### Crystals of space group P4/mmm that contain nitrogen: lattice parameter a and density of states near the Fermi level

For 6 crystals of space group P4/mmm that contain nitrogen, we calculated the lattice parameter a and density of states near the Fermi level with WC in Quantum ESPRESSO, and the results are listed in the table.

```json
[
  {"crystal": "GaBiN2", "a (Å)": 3.39, "DOS within 0.2 eV of the Fermi level (states/eV per atom)": 0.27},
  {"crystal": "Ti4CN3", "a (Å)": 2.99, "DOS within 0.2 eV of the Fermi level (states/eV per atom)": 0.38},
  {"crystal": "Nb4CN3", "a (Å)": 3.11, "DOS within 0.2 eV of the Fermi level (states/eV per atom)": 0.45},
  {"crystal": "ZrNbCN", "a (Å)": 3.21, "DOS within 0.2 eV of the Fermi level (states/eV per atom)": 0.36},
  {"crystal": "HfTiCN", "a (Å)": 3.12, "DOS within 0.2 eV of the Fermi level (states/eV per atom)": 0.28},
  {"crystal": "Zr4CN3", "a (Å)": 3.24, "DOS within 0.2 eV of the Fermi level (states/eV per atom)": 0.32}
]
```

In most cases, going to a crystal with a larger lattice parameter a brings a lower density of states near the Fermi level. The tendency does not hold everywhere. Take Nb4CN3 and Ti4CN3: Nb4CN3 has the larger lattice parameter a, 3.11 Å against 2.99 Å, but its density of states near the Fermi level of 0.45 states/eV per atom is higher than the 0.38 states/eV per atom of Ti4CN3.

With 3.11 Å and 3.12 Å, Nb4CN3 and HfTiCN are almost equal in lattice parameter a, yet the density of states near the Fermi level is 0.45 states/eV per atom for Nb4CN3 and 0.28 states/eV per atom for HfTiCN. The lattice parameter a runs from 2.99 Å for Ti4CN3 up to 3.39 Å for GaBiN2.